Computed values of change in volume per atom and distance to the site's neighbours: indium-doped crystals that contain tellurium

Values of change in volume per atom and distance to the site's neighbours are given for 14 indium-doped crystals that contain tellurium. All were calculated with PBEsol in VASP.

| crystal | crystal structure | defect | change in volume (%) | mean distance to neighbours (Å) |
|---|---|---|---|---|
| ZnCd2Te3 | P3m1 | In-doped, cell of 24 atoms | 3.07 | 2.93 |
| GeTe | R3m | In-doped, −1.5% biaxial strain in the (0001) plane, cell of 32 atoms | 0.58 | 3.02 |
| SnTe | I4/mmm | In-doped, +1% biaxial strain in the (001) plane, cell of 32 atoms | 0.11 | 3.19 |
| Hg2TeSe | R3m | In-doped, cell of 28 atoms | 0.69 | 2.71 |
| Cd2HgTe3 | Pm | In-doped, cell of 24 atoms | 1.47 | 2.86 |
| Pb3TeSeS | P3m1 | In-doped, cell of 24 atoms | -1.14 | 2.96 |
| NiPdTe2Se2 | P2/m | In-doped, cell of 24 atoms | 3.13 | 2.82 |
| ZnCu2GeTe4 | I-42m | In-doped, cell of 32 atoms | 0.86 | 2.77 |
| ZnHgTeSe | R3m | In-doped, cell of 28 atoms | 0.79 | 2.70 |
| MgHgTeSe | R3m | In-doped, cell of 28 atoms | 0.75 | 2.73 |
| Cd5Te4S | R3m | In-doped, cell of 30 atoms | 1.33 | 2.76 |
| GeSb2Te4 | R-3m | In-doped, cell of 28 atoms | 0.89 | 3.00 |
| MgZnTe2 | P-4m2 | In-doped, cell of 32 atoms | 2.44 | 2.93 |
| Cd3Hg2Te3Se2 | R3m | In-doped, cell of 30 atoms | 0.85 | 2.81 |

The largest distance to the site's neighbours in the table belongs to In-doped SnTe (3.19 Å), the smallest distance to the site's neighbours to In-doped ZnHgTeSe (2.70 Å). No clear relation between change in volume per atom and distance to the site's neighbours is seen in this table. The 5 crystals that contain mercury have a mean distance to the site's neighbours of 2.76 Å, the remaining ones a mean of 2.93 Å.